**Distance to the site's neighbours and substitution energy calculated for point defects in crystals that contain arsenic**

The table below lists the distance to the site's neighbours and substitution energy of 10 point defects in crystals that contain arsenic. All values were calculated with PET-OMAD-S in UPET.

| crystal | crystal structure | defect | mean distance to neighbours (Å) | substitution energy (eV) |
|---|---|---|---|---|
| Ta4As3P | C2 | Sb-doped, cell of 32 atoms | 2.700 | 1.59 |
| CdGeAs2 | I-42d | B-doped, cell of 32 atoms | 2.119 | 0.87 |
| Al3SbAs2 | Imm2 | Be-doped, cell of 30 atoms | 2.332 | 0.76 |
| Ga3AlAs4 | P-43m | Sn-doped, cell of 32 atoms | 2.611 | 0.68 |
| GaInAs2 | R3m | Cd-doped, cell of 28 atoms | 2.630 | 0.59 |
| Ga3Sb2As | P3m1 | Ge-doped, +3% biaxial strain in the (0001) plane, cell of 24 atoms | 2.464 | 0.58 |
| GaAs | zinc blende | Be-doped, cell of 32 atoms | 2.269 | 0.42 |
| HfTiGa2As2 | C2 | Nb-doped, cell of 36 atoms | 2.836 | 0.18 |
| AgAsPI | Pmm2 | S-doped, cell of 32 atoms | 2.056 | -0.59 |
| Al3BAs2P2 | P3m1 | Zn-doped, cell of 32 atoms | 2.317 | -0.81 |

Within this set of crystals, substitution energy and distance to the site's neighbours showed no clear connection. Nb-doped HfTiGa2As2 had the largest distance to the site's neighbours of all the crystals, 2.836 Å, whereas the distance to the site's neighbours of S-doped AgAsPI was the smallest, 2.056 Å. The 5 crystals that contain gallium had a mean distance to the site's neighbours of 2.562 Å, while the mean for the remaining crystals was 2.305 Å.